Density and effective electron mass for crystals that contain oxygen

Using LDA as implemented in Quantum ESPRESSO 7.5, the density and effective electron mass were calculated for 10 crystals that contain oxygen. The results are shown below.

```
crystal	density (g/cm³)	electron mass (mₑ)
La2MgGeO6 (R-3)	6.9	1.673
CO2 (P4_12_12)	3.4	0.855
Ta2O5 (Pbam)	6.4	0.666
BaSrZrTiO6 (Pmmm)	5.9	0.564
SiCO4 (Cmmm)	4.1	0.520
YSc2InO6 (R3)	5.4	0.519
ScAl2GaO6 (R3)	4.7	0.487
AlGaO3 (R3c)	5.4	0.353
CaSnO2 (P4mm)	4.8	0.353
AlGa2InO6 (R3)	6.4	0.266
```

Looking down the density column, the largest value belongs to La2MgGeO6 (6.9 g/cm³) and the smallest to CO2 (3.4 g/cm³). In this table, the effective electron mass and the density show no clear relation.